Computed shear modulus, longitudinal speed of sound, mean nearest-neighbour distance and Debye temperature in crystals that contain calcium

For 12 crystals that contain calcium, the shear modulus, longitudinal speed of sound, mean nearest-neighbour distance and Debye temperature were calculated with PBEsol in the unnamed plane-wave code, and the results are collected in the table.

```
crystal	structure	shear modulus (GPa)	longitudinal speed of sound (km/s)	mean nearest-neighbour distance (Å)	elastic Debye temperature (K)
CaCuBi	P6_3mc	34.8	3.650	2.820	249
CaI2	Pnnm	8.6	2.711	3.088	141
CaMnF6	Fm-3m	24.8	6.021	1.857	402
Ca3VS4	Pm-3m	46.0	6.513	2.734	469
BaCa3	Fm-3m	8.6	3.315	3.850	177
Ca2LiReO6	Fm-3m	59.6	5.884	2.039	488
Ca3GeO	Imma	36.9	5.730	2.489	399
CaCu2Sn2	C2/m	31.2	4.146	2.654	266
CaCr2O4	I4_1/amd	44.4	6.302	2.005	472
Ca6PbBiN2	Fm-3m	43.5	4.815	2.627	342
SrCa	R-3m	6.3	3.140	4.019	154
CaPdBN	P4/nmm	71.9	6.516	1.835	512
```

Among these crystals, the mean nearest-neighbour distance is largest for SrCa and smallest for CaPdBN, at 4.019 Å and 1.835 Å respectively. As a rule, a higher Debye temperature goes with a smaller mean nearest-neighbour distance, though the pattern is not strict. Ca3VS4 and Ca3GeO go against this tendency. The Debye temperature of Ca3VS4 is higher (469 K against 399 K), while its mean nearest-neighbour distance is larger: 2.734 Å against 2.489 Å. Ca2LiReO6 and CaMnF6 also go against the trend. Ca2LiReO6 has the higher Debye temperature of the two, 488 K against 402 K, and still its mean nearest-neighbour distance is larger, with 2.039 Å for Ca2LiReO6 and 1.857 Å for CaMnF6.